For 17 point defects in crystals that contain gallium, the table gives maximum atomic spin moment and maximum gap near the Fermi level as calculated with PBEsol in VASP.

| crystal | crystal structure | defect | max. spin moment of an atom (μB) | max. gap near the Fermi level (eV) |
|---|---|---|---|---|
| LaGaO3 | R-3c | Ga vacancy, cell of 29 atoms | 0.325 | 3.79 |
| BaGaBH2O3 | P6_3/m | 25% Ge | 0.207 | 1.48 |
| GaS | – | Ga vacancy, sheet, cell of 35 atoms | 0.157 | 2.02 |
| Ga5InN6 | R3 | Ga vacancy (site 2 of 3), cell of 23 atoms | 0.504 | 0.63 |
| GaAlP2 | R3m | Ga-on-P antisite (next to 3 Al and 1 Ga), cell of 28 atoms | 0.339 | 0.69 |
| AlGa5N6 | Cm | Ga vacancy (site 4 of 5), cell of 35 atoms | 0.441 | 1.62 |
| Ga2In2GeO8 | Cm | Hg-doped, cell of 26 atoms | 0.215 | 0.62 |
| Ti2GaCuO6 | R3 | Co-doped, cell of 40 atoms | 1.940 | 0.34 |
| AlGaIn2N4 | Pc | In vacancy (site 2 of 2), cell of 31 atoms | 0.342 | 0.54 |
| Ga4SiSnO10 | Amm2 | 5% N | 0.504 | 1.19 |
| AlGaIn2O6 | Cm | In vacancy (6-fold site), cell of 29 atoms | 0.537 | 1.48 |
| Ga2Se3 | Cc | Ga vacancy (site 2 of 2), cell of 29 atoms | 0.189 | 0.96 |
| GaAlN2 | C222 | Al vacancy, −1.5% biaxial strain in the (110) plane, cell of 31 atoms | 0.420 | 2.10 |
| GaN | wurtzite | Eu-doped, cell of 36 atoms | 6.053 | 1.34 |
| Al2Ga3As5 | R3m | Al vacancy (site 1 of 2), cell of 29 atoms | 0.128 | 0.22 |
| InGaZnO4 | R3m | 25% N | 0.576 | 0.37 |
| Al3GaO6 | R3 | Ce-doped, cell of 40 atoms | 0.880 | 3.91 |

Eu-doped GaN has the largest maximum atomic spin moment, 6.053 μB, and the Al vacancy in Al2Ga3As5 the smallest, 0.128 μB. Here the maximum gap near the Fermi level says little about the maximum atomic spin moment.